### Crystals that contain titanium: calculated maximum atomic spin moment and volume per atom

Using the unnamed code with PBE, I obtained maximum atomic spin moment and volume per atom for 9 crystals that contain titanium. These are listed in the table.

```
crystal           max. spin moment of an atom (μB)  volume per atom (Å³)
TiCrMo2N4 (P2/m)                              2.20                  9.68
TiRuO4 (P2_1/c)                               0.37                  9.81
HfTiNbO6 (Imm2)                               0.40                 10.33
TiTaMn2O6 (R3)                                3.99                 11.46
Ca2TiRuO6 (I4/m)                              1.06                 11.56
Y2ScTiO6 (I4/m)                               0.41                 12.03
TiCoGe (P31m)                                 0.29                 13.78
TiAl2Rh (I4/mmm)                              0.86                 14.84
TiMnBiAs (P3m1)                               3.25                 20.00
```

The largest value of volume per atom in this set, 20.00 Å³, is that of TiMnBiAs. The smallest, 9.68 Å³, is that of TiCrMo2N4. No clear connection between the volume per atom and the maximum atomic spin moment shows up in these results. The volume per atom hardly separates TiCrMo2N4 from TiRuO4 (9.68 Å³ against 9.81 Å³). The maximum atomic spin moment, however, does: 2.20 μB for TiCrMo2N4, 0.37 μB for TiRuO4. The mean volume per atom is 11.04 Å³ for the 5 crystals that contain oxygen and 14.57 Å³ for those that do not.